This table holds elastic constant C33, transverse speed of sound, elastic constant C11 and minimum optical phonon frequency of 13 crystals of space group R3 that contain oxygen, each computed with MACE-MPA-0 using MACE.

```
crystal    C33 (GPa)  transverse speed of sound (km/s)  C11 (GPa)  min. optical phonon at Γ (cm⁻¹)
KHgAs3O6       52.89                              1.02      24.38                               49
Cu3PO4F3       79.03                              1.73      44.15                               55
La5YO9        128.97                              2.17     186.49                               79
LaScRu2O6     129.31                              2.25     233.87                              100
ZnCuPb2O6     138.68                              1.95     211.68                               94
LaY2ScO6      164.22                              3.40     242.56                              124
Lu2MgHfO6     191.21                              2.95     273.98                              112
GaCuSn2O6     197.70                              2.77     266.29                               59
YScIn2O6      199.21                              3.28     257.23                              134
Sc3BiO6       208.11                              3.39     248.58                              120
Mn2CdSnO6     228.08                              2.79     238.68                               78
Ti2AlCuO6     280.53                              4.02     333.57                               76
LaAl2GaO6     312.94                              3.79     326.06                              112
```

Ti2AlCuO6 has the highest elastic constant C11 (333.57 GPa), KHgAs3O6 the lowest (24.38 GPa). The elastic constant C11 and the transverse speed of sound tend to rise together, with some exceptions. The comparison between Lu2MgHfO6 and LaY2ScO6 breaks the pattern. The elastic constant C11 is 273.98 GPa for Lu2MgHfO6 and 242.56 GPa for LaY2ScO6, but the transverse speed of sound of Lu2MgHfO6, 2.95 km/s, is lower than the 3.40 km/s found for LaY2ScO6.